Surface energy and mean nearest-neighbour distance across films with (111) faces that contain cobalt

I ran PET-OMat-S calculations in UPET 0.3.1 on 11 films with (111) faces that contain cobalt, and the table below collects their surface energy and mean nearest-neighbour distance.

| crystal | crystal structure | film | surface energy (J/m²) | mean nearest-neighbour distance (Å) |
|---|---|---|---|---|
| Co(111) | fcc | 8.1 Å | 2.061 | 2.436 |
| Al3Co(111) | Cu3Au type | 10.9 Å | 0.862 | 2.574 |
| TaCo3(111) | Cu3Au type | 8.3 Å | 2.412 | 2.518 |
| MnCo3(111) | Cu3Au type | 7.9 Å | 2.332 | 2.424 |
| FeCo3(111) | Cu3Au type | 4.0 Å | 2.138 | 2.423 |
| CoSi2(111) | fluorite | 12.2 Å | 1.280 | 2.308 |
| TiCo3(111) | Cu3Au type | 8.2 Å | 2.248 | 2.494 |
| CoPd3(111) | Cu3Au type | 4.5 Å | 1.395 | 2.581 |
| Co3Mo(111) | Cu3Au type | 4.1 Å | 2.279 | 2.392 |
| CoPt3(111) | Cu3Au type | 11.1 Å | 1.564 | 2.691 |
| Co3Ag(111) | Cu3Au type | 8.5 Å | 1.377 | 2.470 |

The surface energy does not follow the mean nearest-neighbour distance in any clear way here.